# Calculated defect formation energy and gap between filled and empty levels for point defects in crystals that contain indium

This memo reports defect formation energy and gap between filled and empty levels for 7 point defects in crystals that contain indium. All values come from PBEsol calculations in Quantum ESPRESSO.

```
crystal     crystal structure                                                     defect  defect formation energy (eV)  gap between filled and empty levels (eV)
ScAlGaInO6                 R3                        Al-on-Ga antisite, cell of 40 atoms                        -2.778                                       3.1
ScInO3                    R32                        Sc-on-In antisite, cell of 40 atoms                        -4.952                                       3.0
AlGa2InO6                  R3                        Ga-on-Al antisite, cell of 40 atoms                         2.907                                       2.6
Al4GaInN6                  Cm          In-on-Al antisite (site 2 of 4), cell of 36 atoms                         3.323                                       2.3
MnAlInO4                 Imma  O vacancy (next to 2 Al, 1 In and 1 Mn), cell of 27 atoms                         4.695                                       1.1
YSc3InN5                 Imm2                 Sc vacancy (site 3 of 3), cell of 29 atoms                         8.945                                       0.0
Sc2AlIn2N5                R3m                           N interstitial, cell of 41 atoms                         3.115                                       0.0
```

- For the 4 crystals that contain oxygen, the gap between filled and empty levels averages 2.5 eV. The rest average 0.8 eV.
- A higher defect formation energy usually goes with a smaller gap between filled and empty levels in this set.
- Compare the O vacancy in MnAlInO4 and the N interstitial in Sc2AlIn2N5. The defect formation energy of the O vacancy in MnAlInO4 is higher, 4.695 eV against 3.115 eV, yet its gap between filled and empty levels of 1.1 eV is larger than the 0.0 eV of the N interstitial in Sc2AlIn2N5.

The energies listed are for neutral defects, with the pure elements as the source and sink of atoms.